**Point defects in crystals that contain tellurium: calculated maximum gap near the Fermi level and maximum atomic spin moment**

The maximum gap near the Fermi level and maximum atomic spin moment of 8 point defects in crystals that contain tellurium were determined by HSE03 calculations in VASP 6.6.1 and are presented below. All calculations were performed on structures previously relaxed at the PBEsol level.

\begin{tabular}{lrrrr}
\hline
crystal & crystal structure & defect & max. gap near the Fermi level (eV) & max. spin moment of an atom (μB) \\
\hline
Al2TeSe & – & 16.7\% As, sheet & 1.3 & 0.275 \\
CrGeTe3 & – & Sb-doped, sheet, cell of 30 atoms & 0.4 & 3.332 \\
CdTe & wurtzite & 5.56\% Mn, +1.6\% biaxial strain in the (0001) plane & 1.4 & 4.433 \\
GaAgTe2 & I-42d & Se-doped, cell of 32 atoms & 0.5 & 0.312 \\
MgTe & wurtzite & As-doped, cell of 36 atoms & 2.7 & 0.235 \\
Sc2Te2Se & – & Se vacancy, sheet, cell of 34 atoms & 1.0 & 0.000 \\
Y2Te2Se & – & As-doped, sheet, cell of 35 atoms & 1.0 & 0.149 \\
BiSbTeSe2 & – & 14.3\% I, sheet & 1.0 & 0.046 \\
\hline
\end{tabular}

The maximum atomic spin moment ranges from 0.000 μB for the Se vacancy in Sc2Te2Se to 4.433 μB for CdTe with 5.56% Mn. Within this table, no clear relation between the maximum gap near the Fermi level and the maximum atomic spin moment is apparent. Averaged over the 4 crystals that contain selenium, the maximum atomic spin moment is 0.118 μB. The other crystals average 2.078 μB.